For this part of the report we calculated the elastic constant C13, mean nearest-neighbour distance and elastic constant C33 of 6 crystals of three elements using r2SCAN in VASP 6.6.1, and the results are collected in the table.

| crystal | structure | C13 (GPa) | mean nearest-neighbour distance (Å) | C33 (GPa) |
|---|---|---|---|---|
| In2CdTe4 | I-4 | 20.4 | 2.822 | 38.25 |
| BeSnSb2 | I-42d | 34.2 | 2.561 | 84.94 |
| CaMg2N2 | P-3m1 | 56.6 | 2.212 | 193.33 |
| HfCrC2 | P4/mmm | 100.7 | 2.198 | 474.45 |
| CaHgO2 | R-3m | 56.9 | 2.081 | 263.57 |
| InCuO2 | R-3m | 110.5 | 1.924 | 354.96 |

The largest mean nearest-neighbour distance we found belongs to In2CdTe4, at 2.822 Å. The smallest belongs to InCuO2, at 1.924 Å. In general, the elastic constant C13 goes down as the mean nearest-neighbour distance goes up, although not in every case. One case that goes against this is HfCrC2 compared with CaHgO2. With a mean nearest-neighbour distance of 2.198 Å against 2.081 Å, HfCrC2 has the larger mean nearest-neighbour distance, but its elastic constant C13 of 100.7 GPa is higher than the 56.9 GPa of CaHgO2. The mean nearest-neighbour distance is almost the same for CaMg2N2 (2.212 Å) and HfCrC2 (2.198 Å), while the elastic constant C13 differs clearly: 56.6 GPa against 100.7 GPa.